Longitudinal speed of sound and Debye temperature calculated for crystals that contain silver

For each of 10 crystals that contain silver, the following table gives the longitudinal speed of sound and Debye temperature as calculated with PET-OMAD-S in UPET.

```
crystal	longitudinal speed of sound (km/s)	elastic Debye temperature (K)
Ag2Te (Cmce)	2.99	119
CuAgSn (I4/mmm)	3.34	136
InAg4Au2Sn (P3m1)	3.14	144
LiGa2AgTe4 (I-4)	3.25	182
Ga2CuAgSe4 (Aem2)	3.95	227
LiLa2Ag3 (R-3m)	3.59	246
Na3Li4AgS4 (P-43m)	4.47	254
Al6Cu2Ag (P2/m)	5.59	377
Zr4Ag4Si5Ge3 (I-42m)	5.46	400
TaAgO3 (R-3c)	5.56	407
```

- Crystals with a higher longitudinal speed of sound tend to have a higher Debye temperature as well.
- This does not hold for CuAgSn compared with InAg4Au2Sn. With a higher longitudinal speed of sound, 3.34 km/s versus 3.14 km/s, CuAgSn nonetheless has a lower Debye temperature, 136 K versus 144 K.
- At the upper end of the range of Debye temperature lies TaAgO3 with 407 K, and at the lower end Ag2Te with 119 K.